## Point defects in crystals that contain silicon: distance to the site's neighbours and change in volume per atom

This table gathers 19 point defects in crystals that contain silicon and gives the distance to the site's neighbours and change in volume per atom of each, as r2SCAN predicts them in VASP.

| crystal | crystal structure | defect | mean distance to neighbours (Å) | change in volume (%) |
|---|---|---|---|---|
| Si7C | P-43m | N-doped, cell of 32 atoms | 1.78 | -2.003 |
| Si5GeN8 | Pm | 6.25% C | 1.84 | 1.349 |
| Si3N4 | P6_3/m | Ga-doped, cell of 28 atoms | 1.87 | 2.341 |
| Si3SnC4 | P-43m | B-doped, cell of 32 atoms | 2.04 | 1.255 |
| Si3GeC2 | Cm | In-doped, cell of 24 atoms | 2.18 | 3.530 |
| Nb4SiC3 | P6_3/mmc | 12.5% Hf | 2.24 | 1.264 |
| SiGe | Imm2 | 20% S | 2.28 | -2.095 |
| CoSi2 | fluorite | Rh-doped, cell of 24 atoms | 2.33 | 1.144 |
| SiC | R3m | 14.3% S | 2.35 | 8.236 |
| Si7Ge | P-42m | Ga-doped, +2.4% biaxial strain in the (001) plane, cell of 32 atoms | 2.42 | 0.128 |
| Si2Ge | P3m1 | As-doped, cell of 24 atoms | 2.44 | 0.283 |
| Si3Ge3SnC | Pmm2 | Ga-doped, cell of 32 atoms | 2.47 | -2.483 |
| Si5Sn3 | P3m1 | 8.33% Al | 2.47 | -1.274 |
| LaRu2Si2 | I4/mmm | Ga-doped, cell of 25 atoms | 2.49 | 0.735 |
| SrAuSi3 | I4mm | Zn-doped, cell of 25 atoms | 2.52 | -0.257 |
| Si11Sn | P-4m2 | In-doped, cell of 48 atoms | 2.56 | -0.057 |
| ZrTiSi2 | P2_1/m | 25% Al | 2.70 | 3.287 |
| PdIrSi2 | Pmm2 | 8.33% Ga | 2.73 | 0.398 |
| PdSi | P2_13 | Ge-doped, cell of 32 atoms | 2.84 | 0.751 |

The distance to the site's neighbours ranges from 1.78 Å for N-doped Si7C up to 2.84 Å for Ge-doped PdSi. Knowing the change in volume per atom of a crystal here tells us little about its distance to the site's neighbours.